# Band gap, volume per atom and density: results for crystals that contain oxygen

This table covers 7 crystals that contain oxygen. Listed are band gap, volume per atom and density, calculated at the PBE level with GPAW.

| crystal | structure | band gap (eV) | volume per atom (Å³) | density (g/cm³) |
|---|---|---|---|---|
| SnSiO4 | I4_1/amd | 1.999 | 10.997 | 5.3 |
| LiInO2 | I4_1/amd | 1.819 | 11.372 | 5.6 |
| Ba2SrTi3O9 | Pmm2 | 1.839 | 13.052 | 5.5 |
| Cd2PbO4 | I4/mmm | 0.000 | 15.246 | 7.7 |
| Sr2NiTeO6 | C2/m | 0.865 | 15.285 | 5.0 |
| TaPb2BiO6 | P4/mmm | 0.000 | 15.663 | 9.5 |
| RbIO4 | F-43m | 2.204 | 26.024 | 2.9 |

At the top of the density range is TaPb2BiO6 with 9.5 g/cm³. At the bottom is RbIO4 with 2.9 g/cm³. Crystals with a higher density mostly have a smaller band gap. An exception: Ba2SrTi3O9 has a density of 5.5 g/cm³ against 5.0 g/cm³ for Sr2NiTeO6, so the higher value, but a band gap of 1.839 eV against 0.865 eV, which is larger.